Volume per atom and effective hole mass in a set of crystals that contain nitrogen

For 11 crystals that contain nitrogen, the volume per atom and effective hole mass were obtained from RPBE calculations carried out with VASP 6.6.1, and the results are collected in the following table.

| crystal | volume per atom (Å³) | hole mass (mₑ) |
|---|---|---|
| Ta3NbN4 (C2) | 11.097 | 0.178 |
| TaNbN2 (Pc) | 11.092 | 0.180 |
| B2PN (P-4m2) | 8.918 | 0.289 |
| B2PN (P3m1) | 8.999 | 0.326 |
| Sc5GaN6 (P2/m) | 11.540 | 0.384 |
| Sc5InN6 (P2/m) | 12.058 | 0.443 |
| GaAlN2 (P3m1) | 11.410 | 0.648 |
| Al5InN6 (P31m) | 11.599 | 0.669 |
| Ge2N2O (Cmc2_1) | 14.885 | 1.436 |
| Si2N2O (Cmc2_1) | 12.358 | 2.286 |
| SiGeN2O (Cm) | 13.449 | 2.832 |

The effective hole mass is largest for SiGeN2O, with 2.832 mₑ, and smallest for Ta3NbN4, with 0.178 mₑ. A larger effective hole mass is usually accompanied by a larger volume per atom in this table. Not every pair follows the trend. B2PN (P-4m2), whose effective hole mass is larger than that of Ta3NbN4 (0.289 mₑ versus 0.178 mₑ), has a volume per atom of 8.918 Å³, which is smaller than the 11.097 Å³ found for Ta3NbN4. Splitting the table into the 3 crystals that contain oxygen and the remainder gives mean effective hole masses of 2.185 mₑ and 0.390 mₑ, respectively.